Crystals that contain oxygen, calculated minimum direct gaps

Listed are 19 crystals that contain oxygen with their minimum direct gaps, as calculated with MS2 in VASP. Before the calculations, each structure was relaxed with r2SCAN. The mean atomic mass is not a calculated result but follows from the formula. These results say nothing about whether each crystal can be made, and some of them exist only as calculated structures.

```
crystal             structure  mean atomic mass (u)  minimum direct gap (eV)
CaCo2O4                  Pnma                    32                     1.76
Ba3SrNi4O8               Imm2                    54                     1.14
V2O5                     Pmmn                    26                     2.27
ScAlO3                    R3c                    24                     5.31
ScNb2GaO8                C222                    36                     2.29
ZrSiGe2O6                Amm2                    36                     3.25
Sr4ZrTi3O12              Pmmm                    39                     2.50
Sr2HfPbO6               Fm-3m                    66                     2.90
SrHfO3                   Pnma                    63                     4.44
Na2ScPCO7              P2_1/m                    20                     5.04
ZrHfSi2O8                  Pm                    38                     4.70
SrHfO3       cubic perovskite                    63                     4.32
SrHfO3                 P4/mbm                    63                     4.16
HfO2                     Pbca                    70                     4.20
SrZr2PbO6                Cmmm                    57                     3.19
W2TeO9                 P4/mmm                    53                     1.70
WPb2O5                   C2/m                    85                     3.23
NaMoO3F                P2_1/m                    31                     3.52
Ca2ScTaO6              P4/mmm                    40                     2.16
```

The minimum direct gap and the mean atomic mass show no clear relation in this table. SrZr2PbO6 and WPb2O5 match closely in minimum direct gap, at 3.19 eV and 3.23 eV, while their mean atomic mass values, 57 u and 85 u, are clearly apart. The mean minimum direct gap is 4.12 eV for the 6 crystals that contain hafnium and 2.87 eV for the remainder.